Values of maximum zone-centre phonon frequency without LO shift and c-axis lattice thermal conductivity at 300 K were calculated for 9 crystals of two elements using PET-MAD-S 1.6+D3(BJ) in UPET and are tabulated here.

```
crystal           max. phonon at Γ, no LO shift (cm⁻¹)  c-axis lattice thermal conductivity at 300 K (W/(m K))
SiC (P6_3mc)                                    915.95                                                  312.51
AlP (wurtzite)                                  443.79                                                  118.67
ZnTe (wurtzite)                                 185.62                                                   29.02
HfS2 (CdI2 type)                                323.65                                                    2.00
SiC (wurtzite)                                  835.26                                                  431.27
InP (wurtzite)                                  328.79                                                   64.92
SnO2 (rutile)                                   766.77                                                   56.41
AlF3 (R-3c)                                     693.07                                                   26.25
SnS2 (CdI2 type)                                353.70                                                    2.05
```

Of the crystals in the table, SiC (wurtzite) has the highest c-axis lattice thermal conductivity at 300 K, at 431.27 W/(m K), and HfS2 has the lowest c-axis lattice thermal conductivity at 300 K, at 2.00 W/(m K). Ranked by maximum zone-centre phonon frequency without LO shift, the crystals largely follow the same ranking in c-axis lattice thermal conductivity at 300 K, but the match is not exact. One exception is AlF3 compared with InP. Its maximum zone-centre phonon frequency without LO shift of 693.07 cm⁻¹ exceeds the 328.79 cm⁻¹ of InP, while its c-axis lattice thermal conductivity at 300 K of 26.25 W/(m K) is lower than the 64.92 W/(m K) of InP.